# Table of outward shift of the neighbours, defect formation energy, density of states near the Fermi level and maximum shift of a host atom for point defects in crystals that contain oxygen

Below you'll find 9 point defects in crystals that contain oxygen with their outward shift of the neighbours, defect formation energy, density of states near the Fermi level and maximum shift of a host atom. These are calculated values. The method was PBEsol, run in the unnamed code.

```json
[
  {"crystal": "InFe3O6", "crystal structure": "R3", "defect": "Fe-on-In antisite, cell of 40 atoms", "mean outward shift of neighbours (Å)": -0.066, "defect formation energy (eV)": 0.758, "DOS within 0.4 eV of the Fermi level (states/eV per atom)": 0.70, "max. shift of a host atom (Å)": 0.16},
  {"crystal": "Ag5Pb2O6", "crystal structure": "P-31m", "defect": "Ag-on-Pb antisite, cell of 26 atoms", "mean outward shift of neighbours (Å)": 0.011, "defect formation energy (eV)": 2.874, "DOS within 0.4 eV of the Fermi level (states/eV per atom)": 0.20, "max. shift of a host atom (Å)": 0.33},
  {"crystal": "Li3FeCo2O6", "crystal structure": "C2/m", "defect": "O vacancy (next to 1 Co, 2 Fe and 3 Li), cell of 35 atoms", "mean outward shift of neighbours (Å)": 0.018, "defect formation energy (eV)": 3.176, "DOS within 0.4 eV of the Fermi level (states/eV per atom)": 0.28, "max. shift of a host atom (Å)": 0.16},
  {"crystal": "VCrO3", "crystal structure": "R3c", "defect": "V vacancy, cell of 39 atoms", "mean outward shift of neighbours (Å)": 0.139, "defect formation energy (eV)": 3.267, "DOS within 0.4 eV of the Fermi level (states/eV per atom)": 0.45, "max. shift of a host atom (Å)": 0.16},
  {"crystal": "Ba2NaTa3O9", "crystal structure": "P-3m1", "defect": "Ta vacancy (site 1 of 2), cell of 29 atoms", "mean outward shift of neighbours (Å)": 0.145, "defect formation energy (eV)": 5.710, "DOS within 0.4 eV of the Fermi level (states/eV per atom)": 0.42, "max. shift of a host atom (Å)": 0.67},
  {"crystal": "IrBiO4", "crystal structure": "C2/c", "defect": "Bi-on-Ir antisite, cell of 36 atoms", "mean outward shift of neighbours (Å)": 0.186, "defect formation energy (eV)": 0.139, "DOS within 0.4 eV of the Fermi level (states/eV per atom)": 0.51, "max. shift of a host atom (Å)": 0.26},
  {"crystal": "Mg2BiO4", "crystal structure": "spinel", "defect": "Mg vacancy, cell of 27 atoms", "mean outward shift of neighbours (Å)": 0.213, "defect formation energy (eV)": 6.862, "DOS within 0.4 eV of the Fermi level (states/eV per atom)": 0.19, "max. shift of a host atom (Å)": 0.32},
  {"crystal": "NbVO4", "crystal structure": "I4_1md", "defect": "O vacancy (next to 1 Nb and 2 V), cell of 35 atoms", "mean outward shift of neighbours (Å)": 0.369, "defect formation energy (eV)": 5.336, "DOS within 0.4 eV of the Fermi level (states/eV per atom)": 0.45, "max. shift of a host atom (Å)": 0.45},
  {"crystal": "CaFeSO", "crystal structure": "P6_3mc", "defect": "Fe vacancy, cell of 31 atoms", "mean outward shift of neighbours (Å)": 0.394, "defect formation energy (eV)": 0.612, "DOS within 0.4 eV of the Fermi level (states/eV per atom)": 0.55, "max. shift of a host atom (Å)": 0.39}
]
```

Defect formation energy and density of states near the Fermi level mostly move in opposite directions. Where the defect formation energy is higher, the density of states near the Fermi level is usually lower. The O vacancy in NbVO4 and the Ag-on-Pb antisite in Ag5Pb2O6 go against this. The O vacancy in NbVO4 has the higher defect formation energy, 5.336 eV against 2.874 eV. Yet its density of states near the Fermi level is higher, 0.45 states/eV per atom against 0.20 states/eV per atom. For defect formation energy, the Mg vacancy in Mg2BiO4 is at the top with 6.862 eV. The Bi-on-Ir antisite in IrBiO4 is at the bottom with 0.139 eV. Split the table by whether the crystals contain iron. The 3 that do average 1.515 eV in defect formation energy, the others 4.031 eV. The defects are neutral. Their energies are for atoms exchanged with the pure elements.